The following table contains calculated values of the minimum direct gap, mean nearest-neighbour distance, surface energy and ionisation energy for 8 films with (100) faces that contain oxygen. The calculations were carried out in the unnamed plane-wave code with r2SCAN.

| crystal | crystal structure | film | minimum direct gap (eV) | mean nearest-neighbour distance (Å) | surface energy (J/m²) | ionisation energy (eV) |
|---|---|---|---|---|---|---|
| KAg2AsO4(100) | I-42m | 8.8 Å | 1.121 | 1.97 | 0.399 | 5.52 |
| ThSO(100) | P4/nmm | 5.9 Å | 2.904 | 2.47 | 1.232 | 5.54 |
| LiInO2(100) | I4_1/amd | 6.5 Å | 2.596 | 2.12 | 0.892 | 5.59 |
| BAsO4(100) | I-4 | 6.9 Å | 4.069 | 1.49 | 1.963 | 7.42 |
| BiVO4(100) | I4_1/amd | 7.3 Å | 3.437 | 1.79 | 0.348 | 7.68 |
| TiO2(100) | Pbcn | 11.3 Å | 2.899 | 1.85 | 1.466 | 8.10 |
| SnO2(100) | rutile | 7.2 Å | 2.374 | 2.02 | 1.461 | 8.28 |
| SiGeO4(100) | Cmmm | 15.3 Å | 3.662 | 1.78 | 1.381 | 8.33 |

A larger mean nearest-neighbour distance tends to go with a smaller minimum direct gap in this table. An exception is found in ThSO(100) and KAg2AsO4(100): ThSO(100) has the larger mean nearest-neighbour distance of the two (2.47 Å against 1.97 Å), yet its minimum direct gap is larger than that of KAg2AsO4(100) (2.904 eV against 1.121 eV). BAsO4(100) is found to have the largest minimum direct gap in the table (4.069 eV), while KAg2AsO4(100) has the smallest (1.121 eV).